Calculated volume per atom and density of crystals that contain tellurium

For 8 crystals that contain tellurium, the table shows the volume per atom and density. These were obtained from PBEsol calculations in the unnamed code.

| crystal | structure | volume per atom (Å³) | density (g/cm³) |
|---|---|---|---|
| TiTe | NiAs type | 20.38 | 7.15 |
| HfTe | NiAs type | 22.51 | 11.29 |
| Sc4Te3Se3 | Pm | 23.00 | 5.77 |
| Cs2Ag8Te3Se3 | Pmm2 | 26.09 | 6.95 |
| Ga2GeTe | I-42d | 26.26 | 5.37 |
| Mg2Cd2Te3S | Cm | 30.76 | 4.64 |
| BaSr3Te4 | Pm-3m | 37.64 | 5.02 |
| BaTe | rock salt | 41.82 | 5.26 |

Most crystals with a higher density have a smaller volume per atom. The rule is not strict. The tendency fails for BaTe and Mg2Cd2Te3S. Of the two, BaTe has the higher density, with 5.26 g/cm³ against 4.64 g/cm³. But the volume per atom of BaTe is larger: 41.82 Å³ against 30.76 Å³. The higher density of BaTe comes from its heavier atoms. Their mean mass is 132.5 u, against 86.0 u for Mg2Cd2Te3S. The larger volume per atom of BaTe does not offset this. The volume per atom ranges from 20.38 Å³ for TiTe to 41.82 Å³ for BaTe.